## Formation energy, Debye temperature, elastic constant C11 and elastic constant C44 of crystals that contain silicon

This table covers 6 crystals that contain silicon. For each, it gives the formation energy, Debye temperature, elastic constant C11 and elastic constant C44, calculated with SevenNet-l3i5 in SevenNet 0.13.0.

```
crystal        structure  formation energy (eV/atom)  elastic Debye temperature (K)  C11 (GPa)  C44 (GPa)
Ni6IrRuSi6Ge2         R3                      -0.444                            295     201.92      36.44
Co2Ni2RuSi10         R3m                      -0.438                            334     203.92      34.83
Hf3W3Si2C4          P3m1                      -0.393                            346     296.78     112.95
ZrSiC2            P6_3mc                       0.078                            450     245.82      21.98
Si3GeSn2C4           R3m                       0.400                            498     226.01      65.01
SiC                  R3m                      -0.267                            947     386.20     107.18
```

The highest formation energy in the table belongs to Si3GeSn2C4 (0.400 eV/atom). The lowest formation energy belongs to Ni6IrRuSi6Ge2 (-0.444 eV/atom). A trend links the two properties. When the Debye temperature is higher, the formation energy is usually higher as well. Compare SiC with ZrSiC2. The Debye temperature of SiC is higher, at 947 K against 450 K. But its formation energy is lower, at -0.267 eV/atom against 0.078 eV/atom.

Some of these crystals exist only on paper. The calculations do not show whether all of them can be made.